The table below lists ionisation energy, minimum direct gap and electron affinity for 10 films that contain gallium, calculated with r2SCAN+rVV10 in VASP. These calculations start from structures relaxed earlier with r2SCAN.

```
crystal	crystal structure	film	ionisation energy (eV)	minimum direct gap (eV)	electron affinity (eV)
GaIn2Sb3(010)	Imm2	20.3 Å	4.63	0.438	4.197
GaInS3(110)	C2/m	11.0 Å	5.76	0.486	5.279
Ga2InSb3(100)	I-4m2	8.8 Å	4.71	0.694	4.016
GaSb(10-10)	wurtzite	15.2 Å	4.64	0.813	4.032
Ga2PN(11-20)	R3m	7.0 Å	5.55	1.326	4.254
Ga3AsN2(110)	Cmc2_1	10.3 Å	5.66	1.715	4.151
AlGaS3(010)	Cc	12.8 Å	6.71	2.538	4.173
Ga2AsN(11-20)	R3m	3.6 Å	5.71	2.550	3.348
ScAl2GaO6(10-10)	P-3m1	10.9 Å	6.26	2.988	3.300
Ga2O3(0001)	R-3c	9.0 Å	7.06	3.523	3.586
```

Crystals with a larger minimum direct gap tend to have a higher ionisation energy as well, though not in every case. For Ga2PN(11-20) and GaInS3(110) the order is different: Ga2PN(11-20) has the larger minimum direct gap (1.326 eV versus 0.486 eV), while its ionisation energy (5.55 eV) is lower than that of GaInS3(110) (5.76 eV). Averaged over the 3 crystals that contain antimony, the ionisation energy is 4.66 eV. For the rest it is 6.10 eV.